The table below lists the Young's modulus, transverse speed of sound and elastic constant C33 of 10 crystals that contain tellurium, calculated with PBEsol in the unnamed code. The mean atomic mass is determined by the formula of each crystal and is therefore independent of the calculations.

| crystal | structure | Young's modulus (GPa) | transverse speed of sound (km/s) | mean atomic mass (u) | C33 (GPa) |
|---|---|---|---|---|---|
| Tl2TeS4 | I4/m | 24.9 | 1.292 | 94.94 | 68.8 |
| Hg3Te2S | P3m1 | 36.7 | 1.309 | 148.17 | 76.2 |
| Mg2AlCuTe4 | I-42m | 43.3 | 1.895 | 81.19 | 62.7 |
| GaInTe2 | I4/mcm | 45.4 | 1.690 | 109.94 | 71.1 |
| Al2TeS2 | I4_1md | 48.5 | 2.472 | 49.14 | 51.7 |
| GaHgSbTe | R3m | 54.5 | 1.744 | 129.92 | 91.6 |
| Zn5CdTe5S | P3m1 | 55.4 | 1.938 | 92.45 | 101.2 |
| Cu2HgSiTe4 | I-42m | 60.4 | 1.862 | 108.27 | 73.2 |
| Ga4GeSb2Te | I-42m | 75.9 | 2.353 | 90.33 | 80.4 |
| Ga3CuP2Te2 | P-4m2 | 91.3 | 2.603 | 73.73 | 103.0 |

- With a Young's modulus of 91.3 GPa, Ga3CuP2Te2 stands at the top of the set. Tl2TeS4 stands at the bottom, with 24.9 GPa.
- On the whole, a higher Young's modulus is accompanied by a higher transverse speed of sound.
- An exception is Cu2HgSiTe4. Its Young's modulus (60.4 GPa) is higher than that of Al2TeS2 (48.5 GPa), yet its transverse speed of sound, 1.862 km/s, is lower than the 2.472 km/s of Al2TeS2.
- The comparison of GaHgSbTe with Mg2AlCuTe4 gives a further exception. With 54.5 GPa, the Young's modulus of GaHgSbTe is higher than the 43.3 GPa of Mg2AlCuTe4, whereas the transverse speed of sound of GaHgSbTe, at 1.744 km/s, is lower than that of Mg2AlCuTe4, at 1.895 km/s.
- Averaged over the 4 crystals that contain gallium, the Young's modulus is 66.8 GPa. The remaining crystals average 44.9 GPa.